For 6 crystals that contain tantalum, the maximum atomic spin moments were calculated with r2SCAN using Quantum ESPRESSO. The results are collected in the following table. Prior to these calculations, all structures were relaxed with PBEsol. The column for mean atomic mass is computed from the formula of each crystal and is independent of the method used.

| crystal | structure | mean atomic mass (u) | max. spin moment of an atom (μB) |
|---|---|---|---|
| HfTiTa2O8 | Cmm2 | 59.7 | 0.7 |
| Li2TaOsO6 | R3 | 48.1 | 1.4 |
| Ti2TaVS8 | Cmm2 | 48.7 | 1.4 |
| Ba2TaVO6 | P4/mmm | 60.3 | 1.4 |
| TaNbCrN3 | P3m1 | 61.3 | 2.3 |
| TaCrN2 | P4/mmm | 65.2 | 2.8 |

As a rule, the crystals whose mean atomic mass is higher are also those whose maximum atomic spin moment is larger. The tendency is not without exceptions. The tendency does not hold for HfTiTa2O8 and Li2TaOsO6: with 59.7 u the mean atomic mass of HfTiTa2O8 is higher than the 48.1 u of Li2TaOsO6, while the maximum atomic spin moment of HfTiTa2O8, 0.7 μB, is smaller than that of Li2TaOsO6, 1.4 μB. Averaged over the 3 crystals that contain oxygen, the maximum atomic spin moment is 1.2 μB. For the others, the average is 2.2 μB.